**Table of distance to the site's neighbours and change in volume per atom for point defects in crystals that contain oxygen**

This entry collects 19 point defects in crystals that contain oxygen. For each one I list the distance to the site's neighbours and change in volume per atom, calculated in VASP at the PBEsol level.

<table>
<tr><th>crystal</th><th>crystal structure</th><th>defect</th><th>mean distance to neighbours (Å)</th><th>change in volume (%)</th></tr>
<tr><td>ZrHf3O8</td><td>Amm2</td><td>Si-doped, cell of 24 atoms</td><td>1.7023</td><td>−2.09</td></tr>
<tr><td>HfSiO4</td><td>F-43m</td><td>Al-doped, cell of 24 atoms</td><td>1.7475</td><td>−4.26</td></tr>
<tr><td>Sr3Ti2O7</td><td>I4/mmm</td><td>Fe-doped, cell of 24 atoms</td><td>1.8930</td><td>−2.31</td></tr>
<tr><td>MgZn2O3</td><td>P3m1</td><td>Fe-doped, cell of 36 atoms</td><td>1.9585</td><td>0.34</td></tr>
<tr><td>ScTa2AlO8</td><td>Imm2</td><td>Nb-doped, cell of 36 atoms</td><td>1.9933</td><td>−0.07</td></tr>
<tr><td>ZrTaPb2O6</td><td>P4/mmm</td><td>4.17% N</td><td>2.0192</td><td>−0.06</td></tr>
<tr><td>MgZn2CdO4</td><td>Pm</td><td>12.5% N</td><td>2.0476</td><td>0.44</td></tr>
<tr><td>Sc2SO2</td><td>P6_3/mmc</td><td>25% Ti</td><td>2.0623</td><td>−2.63</td></tr>
<tr><td>GaIn3O6</td><td>R3</td><td>Zr-doped, cell of 40 atoms</td><td>2.1264</td><td>1.03</td></tr>
<tr><td>AlInO3</td><td>R32</td><td>12.5% Sn</td><td>2.1292</td><td>0.83</td></tr>
<tr><td>GaAgO2</td><td>P6_3/mmc</td><td>25% Sn</td><td>2.1540</td><td>6.85</td></tr>
<tr><td>SrPd3O4</td><td>Pm-3n</td><td>F-doped, cell of 32 atoms</td><td>2.1613</td><td>1.27</td></tr>
<tr><td>TiO2</td><td>I4_1/amd</td><td>Y-doped, cell of 54 atoms</td><td>2.1619</td><td>2.40</td></tr>
<tr><td>Na3NO3</td><td>I4cm</td><td>8.33% F</td><td>2.2188</td><td>2.36</td></tr>
<tr><td>MgSiO3</td><td>C2/c</td><td>Au-doped, cell of 40 atoms</td><td>2.2964</td><td>3.92</td></tr>
<tr><td>SrCaTi2O6</td><td>I-42m</td><td>8.33% Cl</td><td>2.3048</td><td>6.22</td></tr>
<tr><td>LaAuO2</td><td>P6_3/mmc</td><td>Hg-doped, cell of 32 atoms</td><td>2.4168</td><td>−0.87</td></tr>
<tr><td>BaSnO3</td><td>I4/mcm</td><td>Cl-doped, cell of 30 atoms</td><td>2.4416</td><td>5.79</td></tr>
<tr><td>Mg4ZrSnO8</td><td>P2/m</td><td>25% Bi</td><td>2.6474</td><td>10.78</td></tr>
</table>

Crystals with a larger change in volume per atom mostly have a larger distance to the site's neighbours as well, though not in every case. Compare Zr-doped GaIn3O6 and Hg-doped LaAuO2. The change in volume per atom of Zr-doped GaIn3O6 is larger (1.03 % against −0.87 %), and still its distance to the site's neighbours is smaller (2.1264 Å against 2.4168 Å). Mg4ZrSnO8 with 25% Bi has the largest change in volume per atom in the table (10.78 %), and Al-doped HfSiO4 has the smallest change in volume per atom (−4.26 %).